### The shear modulus and elastic constant C44 of crystals that contain aluminium

Using tblite with GFN1-xTB, the shear modulus and elastic constant C44 were calculated for 11 crystals that contain aluminium, and the table below gives the values.

```
crystal            shear modulus (GPa)  C44 (GPa)
AlB3P4 (P-43m)                   76.68         88
AlB3AsP3 (P3m1)                  79.00         56
Al4AsP3 (P-4m2)                  35.17         46
Al5In2P7 (I-4m2)                 31.44         40
Al4SbAsP2 (I-42m)                29.67         37
AlGa2P3 (P3m1)                   37.64         34
Al5GaP6 (P31m)                   37.18         30
Al7As5P2 (R3m)                   30.63         26
Al4Ga2As5P (P3m1)                30.62         24
AlGa2In3P6 (P3m1)                30.37         24
AlGaIn4P6 (P3m1)                 28.48         22
```

In most cases, a crystal with a higher elastic constant C44 also has a higher shear modulus. For Al4SbAsP2 and Al7As5P2 the tendency does not hold. With 37 GPa, the elastic constant C44 of Al4SbAsP2 is higher than the 26 GPa of Al7As5P2, yet its shear modulus, 29.67 GPa, is lower than 30.63 GPa. The shear modulus spans from 28.48 GPa for AlGaIn4P6 up to 79.00 GPa for AlB3AsP3.